### Crystals with the Heusler structure and their lattice parameter a and maximum zone-centre phonon frequency without LO shift

Each of the 11 crystals with the Heusler structure below appears with its lattice parameter a and maximum zone-centre phonon frequency without LO shift, computed with PET-OMat-S in UPET 0.3.1.

```
crystal   a (Å)  max. phonon at Γ, no LO shift (cm⁻¹)
CuAu2Sn  6.6349                                 113.3
KNa2As   7.4473                                 153.3
LaMgAg2  7.2597                                 162.3
TmInFe2  6.5064                                 186.6
MnNi2Sb  6.0513                                 195.2
Ta2GaMo  6.4563                                 203.2
MnInNi2  6.0411                                 218.2
MnAlPd2  6.1772                                 242.4
ZrAlCu2  6.2370                                 252.2
AlCuRu2  5.9687                                 316.1
VAlFe2   5.7019                                 377.1
```

The maximum zone-centre phonon frequency without LO shift ranges from 113.3 cm⁻¹ for CuAu2Sn to 377.1 cm⁻¹ for VAlFe2. Across the table, lattice parameter a and maximum zone-centre phonon frequency without LO shift tend to move in opposite directions: where the lattice parameter a is larger, the maximum zone-centre phonon frequency without LO shift is mostly lower. One case against the tendency: ZrAlCu2, with a larger lattice parameter a than MnNi2Sb (6.2370 Å against 6.0513 Å), has a maximum zone-centre phonon frequency without LO shift of 252.2 cm⁻¹, which is higher than the 195.2 cm⁻¹ of MnNi2Sb. Split by whether they contain aluminium, the crystals give mean values of maximum zone-centre phonon frequency without LO shift of 296.9 cm⁻¹ for the 4 that do and 176.0 cm⁻¹ for those that do not.